# Lattice parameter a, density, minimum direct gap and formation energy in a set of crystals of space group P-62m

Here I report calculated lattice parameter a, density, minimum direct gap and formation energy for 9 crystals of space group P-62m. All values come from rev-vdW-DF2 calculations carried out in VASP.

| crystal | a (Å) | density (g/cm³) | minimum direct gap (eV) | formation energy (eV/atom) |
|---|---|---|---|---|
| InBN2 | 5.272 | 5.135 | 1.282 | −0.144 |
| GaInN2 | 5.873 | 5.049 | 0.327 | 0.158 |
| GaBN2 | 4.947 | 3.918 | 2.394 | −0.612 |
| GaB5N6 | 4.552 | 2.982 | 3.822 | −1.025 |
| B6AsN5 | 4.622 | 2.823 | 0.766 | −0.721 |
| ScB5N6 | 4.633 | 2.683 | 2.414 | −1.058 |
| AlBN2 | 4.895 | 2.456 | 2.655 | −1.027 |
| AlB5N6 | 4.536 | 2.400 | 3.793 | −1.168 |
| B6PN5 | 4.569 | 2.293 | 1.086 | −0.885 |

A higher formation energy mostly goes along with a larger lattice parameter a in this set. An exception: GaB5N6 has a higher formation energy than ScB5N6 (−1.025 eV/atom against −1.058 eV/atom), yet its lattice parameter a of 4.552 Å is smaller than the 4.633 Å of ScB5N6. The tendency fails as well for B6AsN5 against AlBN2: the formation energy is higher for B6AsN5 (−0.721 eV/atom vs. −1.027 eV/atom), but the lattice parameter a of B6AsN5 is smaller (4.622 Å vs. 4.895 Å). Down the group, the lattice parameter a grows at each step: AlBN2 4.895 Å, GaBN2 4.947 Å, InBN2 5.272 Å.